Calculation of formation energy and volume per atom for crystals of space group P6_3/mmc

For 15 crystals of space group P6_3/mmc, the formation energy and volume per atom were calculated with SevenNet-0 using SevenNet, and the values are given below.

| crystal | formation energy (eV/atom) | volume per atom (Å³) |
|---|---|---|
| TiAlO3 | -2.74 | 10.58 |
| Ni2Si | -0.51 | 10.94 |
| NbCo3 | -0.17 | 12.10 |
| Fe2Mo | -0.12 | 12.14 |
| Zr3Al3C5 | -0.59 | 12.35 |
| Pd2Si | -0.57 | 14.42 |
| Cu3Sn | -0.01 | 14.49 |
| Rh3W | -0.33 | 14.52 |
| LaCuO2 | -2.37 | 18.30 |
| CaClF | -3.15 | 18.41 |
| LaCrGe3 | -0.49 | 19.27 |
| Sc2In | -0.42 | 23.36 |
| In3Ag | 0.03 | 27.39 |
| CaIF | -2.68 | 38.01 |
| CsTaTe3 | -0.65 | 38.76 |

The volume per atom does not follow the formation energy in any clear way here. Of all entries, CsTaTe3 has the largest volume per atom, at 38.76 Å³, while TiAlO3 has the smallest, at 10.58 Å³.